**Maximum atomic spin moments of crystals that contain oxygen**

Calculated values only: maximum atomic spin moments of 15 crystals that contain oxygen, obtained with VASP 6.6.1 at the r2SCAN level. Before these calculations, all structures had been relaxed using PBE+U. The column for mean atomic mass is taken from the formula of each crystal.

| crystal | structure | mean atomic mass (u) | max. spin moment of an atom (μB) |
|---|---|---|---|
| NbMn2FeO6 | R3 | 35 | 4.5 |
| MnSnBO4 | Pnma | 35 | 3.8 |
| Mn2CdO4 | Fddd | 41 | 3.7 |
| Zr2FeO5 | Cmcm | 40 | 3.6 |
| Sr3VMn2O9 | R-3m | 38 | 3.2 |
| YFe3Ni4O12 | Im-3 | 34 | 3.2 |
| Ba3CrRhO6 | R-3c | 60 | 2.9 |
| Sr2MnP2O9 | P2_1/m | 31 | 2.8 |
| K3FeCuO4 | Cmcm | 33 | 2.7 |
| NaNiSi2O6 | C222 | 23 | 2.0 |
| VNiP2O8 | P2_1/m | 25 | 1.7 |
| Sr3NiIrO6 | R-3c | 55 | 1.6 |
| Ni6SnO8 | Cc | 40 | 1.6 |
| YVO4 | I4_1/amd | 34 | 0.0 |
| Ba3VAgO6 | R-3c | 61 | 0.0 |

No clear relation between maximum atomic spin moment and mean atomic mass shows up in this table. The 4 crystals that contain vanadium have a mean maximum atomic spin moment of 1.2 μB. The others average 2.9 μB.